# Ionisation energy and minimum direct gap of films with (100) faces, calculated

Calculated values of ionisation energy and minimum direct gap follow for 19 films with (100) faces. Method: PBE. Program: GPAW.

| crystal | crystal structure | film | ionisation energy (eV) | minimum direct gap (eV) |
|---|---|---|---|---|
| LiBeAs(100) | – | 9 Å, Li at the surface | 4.22 | 1.400 |
| MgSiO3(100) | C2/m | 12.6 Å | 7.70 | 4.670 |
| ZnSO4(100) | I-4 | 10.0 Å | 8.29 | 4.315 |
| SiGe(100) | Pmna | 4.0 Å, H-capped | 5.04 | 2.024 |
| GeO2(100) | rutile | 4.5 Å | 8.58 | 2.593 |
| TiSiO4(100) | Pmn2_1 | 5.7 Å | 7.37 | 2.888 |
| Si3Sn(100) | Pmma | 4.0 Å, H-capped | 4.84 | 1.354 |
| KClO3(100) | Pnma | 20.7 Å | 6.51 | 5.359 |
| Na3PSe4(100) | P-42_1c | 11.0 Å | 5.42 | 1.493 |
| Cs2C2SN2O(100) | – | 8 Å, O at the surface | 5.26 | 4.147 |
| Cs2PdI6(100) | I4/mmm | 18.5 Å | 5.88 | 0.485 |
| Ga2SeS2(100) | Imm2 | 5.6 Å | 5.92 | 1.755 |
| SrAgSeF(100) | P4/nmm | 10.5 Å | 3.78 | 0.661 |
| KAlF4(100) | I-4m2 | 7.3 Å | 9.07 | 6.392 |
| Tl2Ag2AsCl(100) | Pmn2_1 | 6.9 Å | 4.49 | 0.893 |
| Al4GaAs2P3(100) | Imm2 | 5.9 Å | 5.33 | 0.594 |
| ZrO2(100) | P4_2/nmc | 16.3 Å | 5.68 | 3.446 |
| Sr2HfTiO6(100) | I4/m | 11.3 Å | 6.10 | 2.992 |
| Na6PbO5(100) | I4mm | 7.8 Å | 3.71 | 0.195 |

The ionisation energy ranges from 3.71 eV for Na6PbO5(100) to 9.07 eV for KAlF4(100). Crystals with a larger minimum direct gap mostly have a higher ionisation energy as well. An exception: LiBeAs(100) has a larger minimum direct gap than Cs2PdI6(100) (1.400 eV, 0.485 eV), but a lower ionisation energy (4.22 eV, 5.88 eV). The 3 crystals that contain arsenic have a mean ionisation energy of 4.68 eV. The others average 6.20 eV.